# Computed maximum atomic spin moment and gap between filled and empty levels of point defects in crystals that contain oxygen

This memo covers 15 point defects in crystals that contain oxygen. For each one the table gives maximum atomic spin moment and gap between filled and empty levels, as calculated with rev-vdW-DF2 in VASP 6.6.1.

| crystal | crystal structure | defect | max. spin moment of an atom (μB) | gap between filled and empty levels (eV) |
|---|---|---|---|---|
| CrClO | Pmmn | O vacancy, cell of 23 atoms | 2.85 | 0.498 |
| MoO3 | P2_1/m | 4.17% N | 0.50 | 0.456 |
| PbO | P4/nmm | In-doped, cell of 32 atoms | 0.23 | 0.442 |
| CrBrO | Pmmn | O vacancy, cell of 23 atoms | 2.86 | 0.407 |
| TlSbO2 | P4mm | 12.5% Zn, −2.25% biaxial strain in the (001) plane | 0.15 | 0.245 |
| Mg2H2O3 | P-3m1 | N-doped, cell of 28 atoms | 0.54 | 0.173 |
| SiO2 | I4/mcm | Si vacancy, cell of 23 atoms | 0.74 | 0.159 |
| Tl4CdCl4O | I4/mmm | Tl vacancy, cell of 29 atoms | 0.20 | 0.116 |
| CrInCl2O2 | Pmm2 | V-doped, cell of 24 atoms | 2.96 | 0.000 |
| Bi2BrClO2 | P4mm | Pb-doped, cell of 24 atoms | 0.17 | 0.000 |
| SiGeO4 | P-4m2 | Si vacancy, cell of 23 atoms | 0.77 | 0.000 |
| MgSnO3 | R3m | Al-doped, +2% biaxial strain in the (0001) plane, cell of 35 atoms | 0.16 | 0.000 |
| ScHO2 | Cmc2_1 | 25% N | 0.57 | 0.000 |
| ZnCdH4O4 | P2/m | H vacancy (site 2 of 2), cell of 29 atoms | 0.29 | 0.000 |
| CdH2O2 | P-3m1 | Cd vacancy, cell of 29 atoms | 0.25 | 0.000 |

We could not find any clear link between maximum atomic spin moment and gap between filled and empty levels in these results. The maximum atomic spin moment is largest for V-doped CrInCl2O2, at 2.96 μB, and smallest for TlSbO2 with 12.5% Zn, at 0.15 μB.